For this exercise we computed the minimum direct gap and effective electron mass of 7 crystals of three elements with revPBE, using Elk, and collected the results in the following table. The structures entering these calculations come from an earlier relaxation with PBE. Keep in mind that the mean atomic mass needs no calculation at all: the formula alone determines it.

| crystal | structure | minimum direct gap (eV) | electron mass (mₑ) | mean atomic mass (u) |
|---|---|---|---|---|
| Cs2HBr | P4/mmm | 3.5 | 0.4 | 86.68 |
| Cs2BrF | P4/mmm | 4.7 | 0.4 | 91.18 |
| VCoSi | half-Heusler | 1.1 | 0.4 | 45.99 |
| Cs2IBr | P4/mmm | 4.0 | 0.3 | 118.16 |
| PbZrO3 | cubic perovskite | 2.5 | 0.3 | 69.28 |
| HfPbO3 | cubic perovskite | 2.5 | 0.3 | 86.74 |
| SnPbO3 | cubic perovskite | 2.1 | 0.2 | 74.78 |

Of all the crystals here, Cs2BrF has the largest minimum direct gap (4.7 eV), while VCoSi has the smallest (1.1 eV). There is a general tendency in the table for the mean atomic mass to increase as the minimum direct gap increases. Not every pair follows the trend. Compare Cs2HBr and HfPbO3: the minimum direct gap is 3.5 eV for Cs2HBr and 2.5 eV for HfPbO3, while the mean atomic mass is 86.68 u and 86.74 u, so here the mean atomic mass is lower for the crystal whose minimum direct gap is larger. Grouping the crystals gives the following means for the minimum direct gap: 4.1 eV for the 3 that contain bromine, and 2.0 eV for the remainder.